In the table that follows, 16 crystals of space group I4/mmm are listed together with their refractive index, elastic constant C11 and longitudinal speed of sound, as calculated with PBEsol in VASP 6.6.1. Whether each of these crystals can actually be made is not established by such calculations. Some are known only as computed structures.

```
crystal      long-wavelength refractive index  C11 (GPa)  longitudinal speed of sound (km/s)
Zr2N2O                                  2.436     189.78                                6.98
K2SrNb2O7                               2.141     281.75                                6.33
Li6SeS2                                 2.033      81.47                                6.14
Ba2ZrO4                                 2.139     231.11                                5.67
BaLi2Ta2O7                              2.202     352.61                                5.59
K2MgH4                                  1.812      52.30                                5.45
Ba2SnO4                                 2.095     195.03                                5.22
K2CaH4                                  1.739      46.66                                5.15
Mg3H2Cl4                                1.669      54.04                                5.01
BaO2                                    1.916     138.88                                4.77
K2ZnH4                                  2.175      51.73                                4.40
K2Na3Cl5                                1.575      35.82                                4.24
K6SeS2                                  1.798      31.36                                3.96
Zn2CdBr4F2                              1.938      59.64                                3.57
K2PtH4                                  1.720      26.46                                2.80
Cs2SnBr4Cl2                             1.839      20.56                                2.12
```

The values of the refractive index extend from 1.575, obtained for K2Na3Cl5, up to 2.436, obtained for Zr2N2O. As a rule, though not without exceptions, the crystals with the higher refractive indices are also those with the higher elastic constants C11. An exception is provided by K2ZnH4 and BaO2. The refractive index is higher for K2ZnH4, at 2.175 compared with 1.916, yet the elastic constant C11 of K2ZnH4 is lower, at 51.73 GPa compared with 138.88 GPa. Another deviation is observed for Cs2SnBr4Cl2 and Mg3H2Cl4. Of the two, the higher refractive index belongs to Cs2SnBr4Cl2, at 1.839 against 1.669, whereas the elastic constant C11 of Cs2SnBr4Cl2 is lower, at 20.56 GPa against 54.04 GPa. The 6 crystals that contain oxygen have a mean refractive index of 2.155, while the mean for the remaining crystals is 1.830. The crystals BaLi2Ta2O7 and K2ZnH4 have nearly the same refractive index (2.202 and 2.175), yet their elastic constants C11 differ clearly (352.61 GPa and 51.73 GPa).